**Data brief on crystals that contain gallium: minimum direct gap, volume per atom and density**

This brief covers 7 crystals that contain gallium. The minimum direct gap, volume per atom and density in the table come from my SCAN calculations in VASP. I took the mean atomic mass from the formula, not from the calculations.

| crystal | structure | mean atomic mass (u) | minimum direct gap (eV) | volume per atom (Å³) | density (g/cm³) |
|---|---|---|---|---|---|
| ScGaSb2 | P3m1 | 89.55 | 0.67 | 32.38 | 4.6 |
| LuGaO3 | R3m | 58.54 | 1.90 | 12.58 | 7.7 |
| YGa2InN4 | I-4 | 49.90 | 1.87 | 13.86 | 6.0 |
| GaN | zinc blende | 41.87 | 2.03 | 11.42 | 6.1 |
| GaCuO2 | R-3m | 41.32 | 2.18 | 10.92 | 6.3 |
| GaBP2 | P-4m2 | 35.62 | 1.04 | 15.55 | 3.8 |
| Al4GaP5 | Imm2 | 33.25 | 1.93 | 20.38 | 2.7 |

I see a tendency for a larger volume per atom to go with a lower density. It is not without exceptions. ScGaSb2 and GaBP2 do not fit the tendency. With 32.38 Å³ against 15.55 Å³, ScGaSb2 has the larger volume per atom, while its density of 4.6 g/cm³ is higher than the 3.8 g/cm³ of GaBP2. The mean atomic mass explains the result. For ScGaSb2 it is 89.55 u, for GaBP2 35.62 u, and this heavier mass outweighs the larger volume per atom of ScGaSb2, making ScGaSb2 the denser of the two. The highest density in the table belongs to LuGaO3, at 7.7 g/cm³, and the lowest to Al4GaP5, at 2.7 g/cm³.